### Crystals of the Cu3Au type that contain palladium, calculated lattice parameter a and density of states near the Fermi level

Calculations with PBEsol in VASP gave lattice parameter a and density of states near the Fermi level for 9 crystals of the Cu3Au type that contain palladium, as tabulated below.

| crystal | a (Å) | DOS within 0.2 eV of the Fermi level (states/eV per atom) |
|---|---|---|
| HfPd3 | 3.95 | 0.236 |
| Li3Pd | 3.84 | 0.327 |
| ZrPd3 | 3.97 | 0.402 |
| TiPd3 | 3.87 | 0.574 |
| LiPd3 | 3.81 | 0.899 |
| MnPd3 | 3.85 | 0.973 |
| Pd3Ru | 3.84 | 1.532 |
| PdIr3 | 3.84 | 1.588 |
| NiPd3 | 3.79 | 1.769 |

Lattice parameter a generally runs against density of states near the Fermi level: crystals whose density of states near the Fermi level is higher mostly have a smaller lattice parameter a. The tendency does not hold for TiPd3 and Li3Pd. With density of states near the Fermi level values of 0.574 states/eV per atom and 0.327 states/eV per atom, the lattice parameter a of TiPd3 is larger: 3.87 Å against 3.84 Å. Values of density of states near the Fermi level range from 0.236 states/eV per atom for HfPd3 to 1.769 states/eV per atom for NiPd3.